### Crystals of space group P3m1 that contain arsenic compared by lattice parameter a and density

For 9 crystals of space group P3m1 that contain arsenic we calculated the lattice parameter a and density with SevenNet-0, running SevenNet 0.13.0, and the results are summarised below. Note on the columns: the mean atomic mass is taken from the formula, not calculated.

| crystal | a (Å) | mean atomic mass (u) | density (g/cm³) |
|---|---|---|---|
| In3Sb2As | 4.589 | 110.5 | 5.37 |
| Cd2AsBr | 4.500 | 94.9 | 4.71 |
| LuZnCuAs2 | 4.086 | 90.7 | 7.81 |
| In2AsP | 4.279 | 83.9 | 5.00 |
| AlIn2As3 | 4.263 | 80.2 | 4.84 |
| AlIn3As3N | 4.085 | 76.3 | 5.18 |
| Ga2AsP | 3.966 | 61.3 | 4.58 |
| AlBAs2 | 3.663 | 46.9 | 4.26 |
| Al2AsP | 3.966 | 40.0 | 3.00 |

The lattice parameter a generally follows the mean atomic mass: where one is higher, the other is usually larger. One exception is LuZnCuAs2, whose mean atomic mass of 90.7 u is higher than the 83.9 u of In2AsP, whilst its lattice parameter a, 4.086 Å, is smaller than 4.279 Å. The largest lattice parameter a belongs to In3Sb2As (4.589 Å), the smallest lattice parameter a to AlBAs2 (3.663 Å). The mean lattice parameter a is 3.994 Å for the 4 crystals that contain aluminium and 4.284 Å for the others.